### Mean nearest-neighbour distance, longitudinal speed of sound and formation energy of crystals that contain sulfur

This file covers 7 crystals that contain sulfur. Their mean nearest-neighbour distance, longitudinal speed of sound and formation energy are results of calculations with RPBE in SIESTA, not measured values.

| crystal | mean nearest-neighbour distance (Å) | longitudinal speed of sound (km/s) | formation energy (eV/atom) |
|---|---|---|---|
| Ba2Hf2S3O3 (Fmmm) | 2.46 | 5.394 | -2.5808 |
| Hf2SN2 (P6_3/mmc) | 2.27 | 5.217 | -1.8122 |
| TiCdSO2 (P4/mmm) | 2.21 | 6.207 | -1.7476 |
| BeCdSeS (P3m1) | 2.34 | 4.465 | -0.4882 |
| CdHgSeS (P3m1) | 2.66 | 3.186 | -0.4622 |
| ZnCd2Te2S (P3m1) | 2.71 | 3.285 | -0.4389 |
| Hg4TeS3 (P-4m2) | 2.64 | 3.236 | -0.4003 |

The longitudinal speed of sound ranges from 3.186 km/s for CdHgSeS to 6.207 km/s for TiCdSO2. Crystals with a larger mean nearest-neighbour distance tend to have a lower longitudinal speed of sound, although the relation is not strict. Ba2Hf2S3O3 and Hf2SN2 run against the tendency: with a mean nearest-neighbour distance of 2.46 Å against 2.27 Å, Ba2Hf2S3O3 has the larger mean nearest-neighbour distance, whereas its longitudinal speed of sound, 5.394 km/s against 5.217 km/s, is higher.